## Calculated volume per atom and density of crystals of space group Cmmm that contain molybdenum

For 13 crystals of space group Cmmm that contain molybdenum, the volume per atom and density were calculated with PBE using the unnamed plane-wave code. The results are collected in the following table. The mean atomic mass is not a product of the calculations. It is fixed by the chemical formula.

```
crystal   volume per atom (Å³)  mean atomic mass (u)  density (g/cm³)
WMo                      15.86                 139.9             14.6
HfMo                     18.39                 137.2             12.4
WMoGe4                   15.41                  95.1             10.2
CuMo7                    15.36                  91.9              9.9
WMo3Ge8                  15.39                  87.7              9.5
Mo5Si                    15.34                  84.6              9.2
Mo3Si                    16.43                  79.0              8.0
Mo5Si2                   14.87                  76.6              8.6
Ni3Mo2Si                 14.47                  66.0              7.6
TiMo3Si8                 13.73                  46.7              5.6
TiMoSi4                  13.89                  42.7              5.1
MoSiB4                   10.33                  27.9              4.5
MoH3                      7.49                  24.7              5.5
```

On the whole, the mean atomic mass is higher where the volume per atom is larger, though the tendency is not strict. Comparing Mo3Si with CuMo7 gives a counterexample. The volume per atom is larger for Mo3Si (16.43 Å³ against 15.36 Å³), while the mean atomic mass is lower (79.0 u against 91.9 u). HfMo shows the largest volume per atom, 18.39 Å³, whereas MoH3 shows the smallest, 7.49 Å³.